Below are mean nearest-neighbour distance, maximum atomic spin moment and formation energy of 11 crystals of space group Pm, all computed with PBEsol in VASP.

| crystal | mean nearest-neighbour distance (Å) | max. spin moment of an atom (μB) | formation energy (eV/atom) |
|---|---|---|---|
| ZnCd2CuGe2O8 | 1.979 | 0.565 | -1.325 |
| MgCo3O4 | 1.910 | 2.526 | -1.136 |
| MnFe3Co4P4 | 2.175 | 2.515 | -0.673 |
| CoPtRu6Si8 | 2.393 | 0.429 | -0.640 |
| MnAl5Co2AuPt | 2.504 | 1.596 | -0.538 |
| CoRu3Si3Ge | 2.378 | 0.378 | -0.505 |
| CrW3CN3 | 2.112 | 0.974 | -0.413 |
| Fe2CuPtB4 | 1.963 | 0.612 | -0.147 |
| Fe3CoNi4 | 2.436 | 2.495 | 0.005 |
| FeCo6Ni | 2.439 | 2.437 | 0.020 |
| Co6NiRu | 2.443 | 1.659 | 0.093 |

Sorting by formation energy leaves the maximum atomic spin moment without a clear pattern. Averaged over the 8 crystals that contain cobalt, the maximum atomic spin moment is 1.754 μB. Over the remaining crystals it is 0.717 μB. Maximum atomic spin moment ranges from 0.378 μB for CoRu3Si3Ge to 2.526 μB for MgCo3O4.